### Density of states near the Fermi level and maximum atomic spin moment: point defects in crystals that contain vanadium

This table holds calculated density of states near the Fermi level and maximum atomic spin moment for 18 point defects in crystals that contain vanadium. The method is PBEsol, and the program is Quantum ESPRESSO.

```
crystal	crystal structure	defect	DOS within 0.4 eV of the Fermi level (states/eV per atom)	max. spin moment of an atom (μB)
VO2	P4_2/mnm	Ta-doped, +1.6% biaxial strain in the (001) plane, cell of 24 atoms	0.47	0.9
HfVO4	Cmmm	In-doped, cell of 24 atoms	0.33	0.7
VTlAgF6	F-43m	V vacancy, cell of 35 atoms	0.53	0.2
VMnCS	P3m1	25% N	0.70	2.0
VWS4	–	V vacancy, sheet, cell of 35 atoms	0.47	0.4
TiVCN	R3m	Fe-doped, cell of 28 atoms	0.47	1.9
VS2	–	S-on-V antisite, sheet, cell of 36 atoms	0.52	0.5
Ti2VN3	I4/mmm	Fe-doped, cell of 30 atoms	0.50	2.7
VAl3	I4/mmm	11.1% Fe	0.34	1.8
VClO	–	25% S, sheet	0.67	1.4
Mg4VN4	P-43m	6.25% C	0.31	0.7
Li2HfVO4	P4/mmm	25% Ag	0.26	1.6
NbV3O8	Pmm2	6.25% N	0.36	0.8
TiVO4	P-42_1m	Sb-doped, cell of 24 atoms	0.33	1.0
VPtSi	half-Heusler	12.5% Al	0.78	1.1
HfTiVN3	P3m1	Hf vacancy, cell of 23 atoms	0.39	0.0
VSbO4	I-4m2	O vacancy (next to 1 Sb and 2 V), cell of 23 atoms	0.37	1.0
V2AlO4	Imma	Ti-doped, cell of 28 atoms	0.50	1.8
```

Knowing the maximum atomic spin moment of a crystal in this table tells us little about its density of states near the Fermi level.